The effective electron mass, minimum direct gap, effective hole mass and formation energy of crystals that contain bromine

Using Quantum ESPRESSO at the PBEsol level, we obtain the effective electron mass, minimum direct gap, effective hole mass and formation energy for 7 crystals that contain bromine. The table below summarizes them.

```
crystal              structure  electron mass (mₑ)  minimum direct gap (eV)  hole mass (mₑ)  formation energy (eV/atom)
Li5BrCl4                  R-3m                0.45                     5.10            0.82                     -1.8455
Li3BrO                   Pm-3m                0.39                     4.32            1.02                     -1.7836
CsKBr2                   P-3m1                0.37                     4.26            1.39                     -1.8558
RbBr                 rock salt                0.37                     4.23            1.34                     -1.8689
Cs2Pb2Br3Cl3             P-4m2                0.22                     1.63            0.16                     -1.4756
CsSnI2Br                  Pmmm                0.21                     1.49            0.28                     -1.1733
RbCdBr3       cubic perovskite                0.15                     1.22            0.47                     -1.3280
```

The effective electron mass and the minimum direct gap largely move together: where the effective electron mass is larger, the minimum direct gap is usually larger too. Among these crystals, Li5BrCl4 has the largest minimum direct gap, 5.10 eV, and RbCdBr3 the smallest, 1.22 eV.